Exercise: ionisation energy and electron affinity for a set of films that contain selenium

The ionisation energy and electron affinity of 10 films that contain selenium appear in the table that follows. They come from calculations with HSE06, carried out in the unnamed plane-wave code.

```
crystal            crystal structure    film  ionisation energy (eV)  electron affinity (eV)
La2SeNF(010)                    C2/m   8.1 Å                     4.5                    1.82
MgSn2Pb2Se5(010)                Imm2  12.0 Å                     4.5                    3.35
Mg6Se5S(010)                    C2/m   5.7 Å                     5.1                    4.06
Cd4HgTe4Se(100)                 Imm2   6.8 Å                     5.7                    3.70
Cu2GeSe2S(100)                Cmc2_1   5.8 Å                     5.8                    3.98
Ag2SnSeS2(100)                Cmc2_1  12.2 Å                     6.0                    4.10
HfCu2Se3(110)                   C2/m  11.2 Å                     6.0                    4.23
Mg2Cd3Te3Se2(010)                 Cm   6.7 Å                     6.0                    3.37
ZnHgSe2(100)                  Pna2_1   7.2 Å                     6.1                    4.18
CdHg2Se2S(100)                Cmc2_1  12.8 Å                     6.2                    4.63
```

As a general tendency, where the electron affinity is larger, the ionisation energy is higher too. Compare Mg6Se5S(010) with Mg2Cd3Te3Se2(010): Mg6Se5S(010) has the larger electron affinity, 4.06 eV as against 3.37 eV, and yet its ionisation energy (5.1 eV) is lower than that of Mg2Cd3Te3Se2(010) (6.0 eV). Although MgSn2Pb2Se5(010) and Mg2Cd3Te3Se2(010) share practically the same electron affinity (3.35 eV, 3.37 eV), their ionisation energies of 4.5 eV and 6.0 eV are clearly apart. Splitting the table, the mean electron affinity is 4.19 eV for the 4 crystals that contain sulfur and 3.44 eV for the remaining ones.